This table gives calculated formation energy, density and mean nearest-neighbour distance for 15 crystals of three elements. The method is PBEsol, and the program is VASP 6.6.1. No calculation enters the mean atomic mass, which is fixed by the formula of each crystal.

```
crystal	structure	mean atomic mass (u)	formation energy (eV/atom)	density (g/cm³)	mean nearest-neighbour distance (Å)
Sr3Hf2O7	I4/mmm	61	-3.3725	7.005	2.176
Al4SiO8	C2/m	20	-3.0375	3.518	1.770
NbWO5	I4mm	51	-2.2831	4.621	1.873
Na3In2F5	I4/mmm	39	-2.2333	4.338	2.298
Ti4Cu3O12	Im-3	30	-2.1474	4.893	1.887
NaLiO	Pnma	15	-1.5233	2.563	2.119
NbMoN2	Cm	54	-0.9472	8.832	2.172
Ti7NiSi8	Cm	39	-0.7152	4.496	2.447
ZnCu3O4	Pmm2	40	-0.7111	6.211	1.965
SrAu2As2	P4/nmm	126	-0.5298	9.698	2.747
CaMn2Te3	P-3m1	89	-0.4565	5.765	2.900
Mg8GeSn3	Pm-3m	52	-0.2231	3.525	2.839
ZnRhP2	R3m	58	-0.1287	5.200	2.261
Si4Ge5Sn	Imm2	59	0.0488	4.366	2.424
CuAg2Sn	P-6m2	99	0.1530	9.445	2.759
```

The density ranges from 2.563 g/cm³ for NaLiO to 9.698 g/cm³ for SrAu2As2. There is a tendency for the mean atomic mass to be higher in crystals whose density is higher.

The tendency does not hold for Ti4Cu3O12 and Mg8GeSn3. The density of Ti4Cu3O12 is higher (4.893 g/cm³ against 3.525 g/cm³), but its mean atomic mass is lower (30 u against 52 u). Volume per atom: 24.5 Å³ for Mg8GeSn3, 10.3 Å³ for Ti4Cu3O12. This explains why Mg8GeSn3 is less dense than Ti4Cu3O12 even with the heavier atoms, because density is mass per atom divided by volume per atom. The trend also fails for ZnCu3O4 relative to Si4Ge5Sn. Although its density is higher (6.211 g/cm³ versus 4.366 g/cm³), ZnCu3O4 has a mean atomic mass of 40 u, which is lower than the 59 u of Si4Ge5Sn. For Si4Ge5Sn the mean atomic mass is larger than for ZnCu3O4, but the volume per atom is larger still, 22.6 Å³ against 10.7 Å³. Density being mean atomic mass over volume per atom, Si4Ge5Sn ends up the less dense crystal.